### Crystals of two elements: calculated bulk modulus, Young's modulus and effective electron mass

The table lists the bulk modulus, Young's modulus and effective electron mass of 6 crystals of two elements, as calculated at the PBE level with SIESTA.

```
crystal    structure  bulk modulus (GPa)  Young's modulus (GPa)  electron mass (mₑ)
BN          wurtzite                 375                 858.09                 0.4
Si3N4         P6_3/m                 223                 296.96                 0.5
AlP      zinc blende                  81                 116.81                 0.3
Sn3N4          I-43d                  70                  91.02                 0.2
MgSe        wurtzite                  47                  46.91                 0.2
GaF3            R-3c                  45                  98.29                 0.5
```

A higher Young's modulus is, in most cases, accompanied by a higher bulk modulus. Not every pair fits. For GaF3 the Young's modulus is 98.29 GPa and the bulk modulus is 45 GPa. For Sn3N4 they are 91.02 GPa and 70 GPa. The bulk modulus of GaF3 is lower, although its Young's modulus is higher. For the 3 entries that contain nitrogen, the bulk modulus averages 223 GPa. The remaining entries average 58 GPa.